Using Quantum ESPRESSO with WC, the densities of states near the Fermi level of 13 crystals that contain tantalum were calculated, and they are listed in the following table. The calculations used crystal structures that had been relaxed beforehand with r2SCAN. The mean atomic mass is taken from the formula, so it is not an output of the calculations.

| crystal | structure | DOS within 0.2 eV of the Fermi level (states/eV per atom) | mean atomic mass (u) |
|---|---|---|---|
| TiTaVGe3 | Imm2 | 0.823 | 83 |
| TaW3Mo2 | Cm | 0.420 | 154 |
| TaWN2 | P3m1 | 0.755 | 98 |
| Ta5WN3 | Cm | 0.459 | 126 |
| TiTaNb2C4 | P2/m | 0.348 | 58 |
| HfTaWN3 | P3m1 | 0.392 | 98 |
| HfTa3C4 | C2/m | 0.294 | 96 |
| TaVCo6 | P-6m2 | 0.940 | 73 |
| TaNbWC3 | P3m1 | 0.406 | 82 |
| Ta4GeSnC4 | P3m1 | 0.294 | 96 |
| Ta2Nb3N5 | R-3m | 0.454 | 71 |
| Ta5VN3 | Cm | 0.410 | 111 |
| ZrTa3C4 | Cmmm | 0.307 | 85 |

- The mean atomic mass is almost equal for TiTaVGe3 and TaNbWC3, at 83 u and 82 u, while the density of states near the Fermi level differs clearly, at 0.823 states/eV per atom and 0.406 states/eV per atom.
- Comparing the mean atomic mass with the density of states near the Fermi level across the table reveals no clear pattern.
- The 3 crystals that contain vanadium have a mean density of states near the Fermi level of 0.724 states/eV per atom, while the others have one of 0.413 states/eV per atom.